## Calculated band gap and effective electron mass of crystals of three elements

The values in the table are not measured but calculated: band gap and effective electron mass for 6 crystals of three elements, obtained with LDA in CP2K 2026.2. These calculations start from structures that had already been relaxed with PBE. The mean atomic mass is taken from the formula, not computed in the calculations.

```
crystal          mean atomic mass (u)  band gap (eV)  electron mass (mₑ)
GaBiO4 (P3_121)                    57          0.976                 0.4
In2SeS (Pmn2_1)                    85          1.057                 0.3
GaSbO4 (P3_121)                    43          2.048                 0.4
SiGeO4 (Cc)                        27          4.352                 0.6
Al7GaN8 (P3m1)                     23          3.403                 0.3
KSbO3 (R-3)                        42          2.440                 0.4
```

In this set, no crystal has a band gap above that of SiGeO4 (4.352 eV), and none has one below that of GaBiO4 (0.976 eV). Here the mean atomic mass and the band gap tend to move in opposite directions. Check In2SeS and GaBiO4 for yourself. In2SeS has the higher mean atomic mass (85 u, against 57 u for GaBiO4), yet its band gap (1.057 eV) is larger than that of GaBiO4 (0.976 eV).

Measured band gaps are usually larger than those obtained with LDA.